The table lists band gap and electron affinity for 7 films that contain chlorine, calculated with PBE in VASP.

```
crystal          crystal structure                    film  band gap (eV)  electron affinity (eV)
CsCl(001)                rock salt                  10.6 Å          4.604                     1.2
RbKCl2(110)                 P4/mmm                  13.1 Å          4.750                     1.3
BaCl2(110)                fluorite                  10.3 Å          4.802                     1.4
SrPbCl4(11-20)                   –  8 Å, Pb at the surface          3.489                     2.8
Cs2KScCl6(110)               Fm-3m                  11.7 Å          3.705                     2.9
NaAgBrCl(11-20)                R3m                   8.3 Å          2.433                     3.3
LiAg3Cl4(100)                 C2/m                  19.1 Å          1.613                     4.4
```

On the whole, the electron affinity is smaller for crystals whose band gap is larger. The tendency fails for BaCl2(110) compared with CsCl(001). Its band gap is larger (4.802 eV against 4.604 eV), but its electron affinity is larger (1.4 eV against 1.2 eV). The electron affinity is largest for LiAg3Cl4(100) (4.4 eV) and smallest for CsCl(001) (1.2 eV).